UPET 0.3.1 was used with PET-MAD-S 1.6+D3(BJ) to calculate the lattice parameter c, volume per atom and density of 8 crystals of space group I-4 that contain oxygen. The table gives the results. Unlike the other columns, the mean atomic mass is fixed by the formula. It was not calculated.

| crystal | mean atomic mass (u) | c (Å) | volume per atom (Å³) | density (g/cm³) |
|---|---|---|---|---|
| BAsO4 | 25 | 6.824 | 11.3 | 3.67 |
| AlAsO4 | 28 | 7.519 | 15.9 | 2.88 |
| SrCaScVO6 | 32 | 7.885 | 11.7 | 4.54 |
| SrCaZrTiO6 | 36 | 8.054 | 12.4 | 4.87 |
| ZrHfSiGeO8 | 42 | 10.468 | 10.0 | 6.89 |
| ZrHfTiGeO8 | 43 | 10.444 | 10.5 | 6.86 |
| ZrHf2TiO8 | 52 | 10.379 | 10.9 | 7.96 |
| CaHfTiPbO6 | 57 | 8.067 | 12.4 | 7.63 |

ZrHfSiGeO8 has the largest lattice parameter c in the table, at 10.468 Å. BAsO4 has the smallest, at 6.824 Å. The lattice parameter c tends to follow the density. It is mostly larger where the density is higher. Check ZrHf2TiO8 and ZrHfSiGeO8 for yourself. ZrHf2TiO8 has the higher density (7.96 g/cm³, against 6.89 g/cm³ for ZrHfSiGeO8), yet its lattice parameter c (10.379 Å) is smaller than that of ZrHfSiGeO8 (10.468 Å). Split the table in two. The 4 crystals that contain hafnium average 9.840 Å in lattice parameter c. The others average 7.571 Å.